### Results for crystals that contain platinum: formation energy and shear modulus

The table below lists the formation energy and shear modulus I have calculated so far for 7 crystals that contain platinum, using MACE-MPA-0 in MACE.

\begin{tabular}{lrrr}
\hline
crystal & structure & formation energy (eV/atom) & shear modulus (GPa) \\
\hline
NiPt3 & Cu3Au type & -0.0624 & 75.51 \\
MnFePt & I4mm & -0.1051 & 70.43 \\
Zn2NiPt3 & C2/m & -0.4031 & 66.17 \\
TiPt2IrSi4 & Pm & -0.6601 & 64.82 \\
La2Al6AuPt & Cm & -0.7718 & 46.13 \\
La2AlPtSi2 & Imm2 & -0.9391 & 44.48 \\
EuZn2AlPt & Imm2 & -0.5966 & 22.29 \\
\hline
\end{tabular}

I see a general tendency for a higher formation energy to go with a higher shear modulus. The trend fails for EuZn2AlPt and La2Al6AuPt. EuZn2AlPt leads in formation energy, -0.5966 eV/atom to -0.7718 eV/atom, and yet its shear modulus of 22.29 GPa is lower than the 46.13 GPa of La2Al6AuPt.